Calculated volume per atom, density and minimum direct gap of crystals that contain caesium

This table gives volume per atom, density and minimum direct gap for 14 crystals that contain caesium. Calculations done in Quantum ESPRESSO at the PBE level.

| crystal | structure | volume per atom (Å³) | density (g/cm³) | minimum direct gap (eV) |
|---|---|---|---|---|
| Cs2S | antifluorite | 46.1 | 3.58 | 2.524 |
| CsGeI2Cl | Pmmm | 39.2 | 4.20 | 2.011 |
| Cs2Mg3SeN2 | P6/mmm | 33.4 | 2.77 | 0.260 |
| Cs2HfI6 | Fm-3m | 48.0 | 4.64 | 2.255 |
| CsCdBr3 | cubic perovskite | 35.5 | 4.54 | 1.007 |
| CsSnI2Cl | Pmmm | 43.9 | 4.09 | 1.807 |
| CsAu2Cl3 | Cmcm | 33.4 | 5.24 | 1.851 |
| CsSnI3 | cubic perovskite | 50.1 | 4.19 | 0.508 |
| Cs2BaPbI6 | P4/mmm | 57.3 | 3.98 | 2.029 |
| Cs3BrCl2 | Immm | 46.2 | 3.29 | 4.481 |
| Cs2TiF6 | P-3m1 | 19.9 | 3.97 | 5.002 |
| CsLiNb2O6 | R3m | 14.3 | 4.91 | 3.064 |
| Cs2PtI6 | Fm-3m | 45.2 | 4.99 | 0.661 |
| Cs4RbBr2Cl3 | P4/mmm | 38.1 | 3.85 | 4.413 |

In this table, minimum direct gap does not track density in any visible way. Density is almost equal for Cs2BaPbI6 and Cs2TiF6, at 3.98 g/cm³ and 3.97 g/cm³. But minimum direct gap is 2.029 eV for Cs2BaPbI6 and 5.002 eV for Cs2TiF6. For minimum direct gap, Cs2TiF6 is at the top with 5.002 eV and Cs2Mg3SeN2 at the bottom with 0.260 eV.